Calculated mean nearest-neighbour distance and density for crystals that contain rubidium

Below are 17 crystals that contain rubidium. We calculated their mean nearest-neighbour distance and density with SevenNet-l3i5+D3(BJ), using SevenNet 0.13.0. The mean atomic mass is not a calculated result. It follows from the formula.

| crystal | mean nearest-neighbour distance (Å) | mean atomic mass (u) | density (g/cm³) |
|---|---|---|---|
| RbLuO2 (R-3m) | 2.41 | 73 | 7.557 |
| Rb3Ta3B2O12 (P-62m) | 1.86 | 51 | 6.191 |
| RbHf2AlSO5 (Pmmm) | 2.10 | 58 | 5.936 |
| RbLaO2 (R-3m) | 2.59 | 64 | 5.442 |
| Rb2TaNbO6 (I4mm) | 2.10 | 54 | 5.386 |
| Rb2AlAuF6 (Fm-3m) | 2.15 | 51 | 5.230 |
| RbYO2 (R-3m) | 2.47 | 52 | 4.992 |
| Rb2Sn2O3 (R-3m) | 2.36 | 65 | 4.676 |
| Rb3TaO8 (I-42m) | 1.89 | 47 | 4.607 |
| RbNbO3 (P4mm) | 2.11 | 45 | 4.498 |
| CsRbSnF6 (P-3m1) | 2.24 | 50 | 4.476 |
| Cs3RbO2 (R-3m) | 2.82 | 86 | 4.222 |
| Rb2PtSi2 (P-3m1) | 2.68 | 84 | 3.580 |
| Rb3Cr2Cl9 (P6_3/mmc) | 2.57 | 49 | 3.025 |
| Rb2S3 (Cmc2_1) | 2.57 | 53 | 3.017 |
| RbNaHI (P4mm) | 2.69 | 59 | 2.957 |
| RbGaH8N4 (P4/n) | 1.22 | 16 | 2.533 |

Compare the mean nearest-neighbour distance and mean atomic mass columns. Mostly, where the mean nearest-neighbour distance is larger, the mean atomic mass is higher too. Compare Rb3Cr2Cl9 (mean nearest-neighbour distance 2.57 Å, mean atomic mass 49 u) with RbHf2AlSO5 (mean nearest-neighbour distance 2.10 Å, mean atomic mass 58 u). Rb3Cr2Cl9 has the larger mean nearest-neighbour distance, yet the lower mean atomic mass. Of all crystals in the table, Cs3RbO2 has the largest mean nearest-neighbour distance (2.82 Å). RbGaH8N4 has the smallest mean nearest-neighbour distance (1.22 Å).